The table below gives the mean nearest-neighbour distance, formation energy and lattice parameter b of 10 crystals of space group Pm, calculated with PBE+D3(BJ) in GPAW 26.7.0.

```
crystal       mean nearest-neighbour distance (Å)  formation energy (eV/atom)  b (Å)
HfVSe3S                                      2.48                       -1.03  3.499
ScVAs2Cl2                                    2.43                       -0.87  3.449
Nb3SnSe2S6                                   2.48                       -0.83  3.417
TiSnSe2S2                                    2.51                       -0.80  3.537
Li2PH2Cl                                     1.92                       -0.68  3.426
HfSn3Se5S3                                   2.62                       -0.67  3.742
W4Te3S5                                      2.49                       -0.58  3.276
Nb2Pt2Se7S                                   2.50                       -0.55  3.541
TaInAs2Cl2                                   2.55                       -0.40  3.616
Nb2Bi2Te3Se5                                 2.67                       -0.37  3.729
```

On the whole, a larger mean nearest-neighbour distance goes with a higher formation energy. Compare HfVSe3S with Li2PH2Cl: the mean nearest-neighbour distance is 2.48 Å for HfVSe3S and 1.92 Å for Li2PH2Cl, so larger for HfVSe3S, whereas the formation energy of HfVSe3S, -1.03 eV/atom, is lower than that of Li2PH2Cl, -0.68 eV/atom.